Young's modulus and Poisson's ratio for a set of crystals of three elements

The table lists the Young's modulus and Poisson's ratio of 14 crystals of three elements, calculated with revPBE in SIESTA 5.4.2.

```
crystal   structure  Young's modulus (GPa)  Poisson's ratio
SnSiO4        F-43m                   43.1           0.4242
Cu3AgCl4      P-43m                   11.6           0.4539
CsHg4As3     P4/mmm                   22.0           0.3385
TiMoN2        P-3m1                  504.6           0.2199
Al3P2N         P3m1                  125.0           0.2742
CdPbTe2        R-3m                   46.1           0.3040
AlMoN2        P-3m1                  477.6           0.2128
InAlN2        P-4m2                  184.0           0.2830
TiWC2        P4/mmm                  523.5           0.2170
TiNbC2       P4/mmm                  490.8           0.1995
CrWO6        P4/mmm                  286.1           0.2741
NbSF2        P4/mmm                  115.6           0.3082
ZrTiC2       P4/mmm                  394.2           0.2045
Al3As2P        P3m1                  106.5           0.2462
```

In the table, Cu3AgCl4 has the highest Poisson's ratio, at 0.4539, and TiNbC2 has the lowest Poisson's ratio, at 0.1995. A higher Poisson's ratio generally goes with a lower Young's modulus. TiMoN2 and ZrTiC2 run against this tendency. TiMoN2 has the higher Poisson's ratio, 0.2199 against 0.2045, but its Young's modulus, 504.6 GPa, is higher than the 394.2 GPa of ZrTiC2.